### Computed band gap, ionisation energy and electron affinity for films with (0001) faces

Below are calculated values for 7 films with (0001) faces. The table gives the band gap, ionisation energy and electron affinity, computed with r2SCAN+rVV10 in VASP. The crystal structures were relaxed beforehand with another method, r2SCAN.

```
crystal      crystal structure    film  band gap (eV)  ionisation energy (eV)  electron affinity (eV)
LaOF(0001)                R-3m  20.1 Å           4.46                     5.8                   1.370
BeF2(0001)              P3_121   8.7 Å           7.93                    10.2                   2.232
Ga2O3(0001)               R-3c   9.0 Å           3.47                     7.1                   3.586
In2O3(0001)               R-3c   4.9 Å           1.61                     5.7                   4.097
SiO2(0001)              P3_221   5.5 Å           4.18                     8.6                   4.413
Lu2S3(0001)               R-3c  12.0 Å           2.67                     7.5                   4.855
Sn3N4(0001)             P6_3/m   8.6 Å           0.30                     5.9                   5.647
```

Sn3N4(0001) has the largest electron affinity in the table, 5.647 eV. LaOF(0001) has the smallest, 1.370 eV. In general, a larger band gap goes with a smaller electron affinity. BeF2(0001) and LaOF(0001) go against this. BeF2(0001) has a larger band gap (7.93 eV against 4.46 eV), yet its electron affinity is larger (2.232 eV against 1.370 eV).